Distance to the site's neighbours and change in volume per atom of point defects in crystals that contain nitrogen

The table lists distance to the site's neighbours and change in volume per atom for 9 point defects in crystals that contain nitrogen, calculated with PET-MAD-S 1.6 in UPET 0.3.1.

| crystal | crystal structure | defect | mean distance to neighbours (Å) | change in volume (%) |
|---|---|---|---|---|
| InN | rock salt | B-doped, cell of 32 atoms | 2.383 | 1.54 |
| TaNbCN | P3m1 | 11.1% F | 2.346 | 0.54 |
| TiMo3CN3 | P3m1 | 16.7% F | 2.310 | 0.38 |
| HfTiVN3 | P3m1 | 8.33% O | 2.287 | 0.44 |
| HfTiCN | R3m | 25% O | 2.284 | 0.32 |
| ZrTiN2 | R-3m | 12.5% Hf | 2.207 | 1.37 |
| Nb2N | P-31m | W-doped, cell of 27 atoms | 2.134 | −0.66 |
| Sc8CN3 | R-3m | Ta-doped, cell of 24 atoms | 2.095 | −1.06 |
| GaN | zinc blende | Sn-doped, cell of 32 atoms | 2.051 | 1.87 |

Of the crystals listed, Sn-doped GaN has the largest change in volume per atom (1.87 %) and Ta-doped Sc8CN3 the smallest change in volume per atom (−1.06 %). The change in volume per atom and the distance to the site's neighbours show no clear relation in this table. Separating the 4 crystals that contain carbon gives a mean change in volume per atom of 0.04 % for them and 0.91 % for the rest.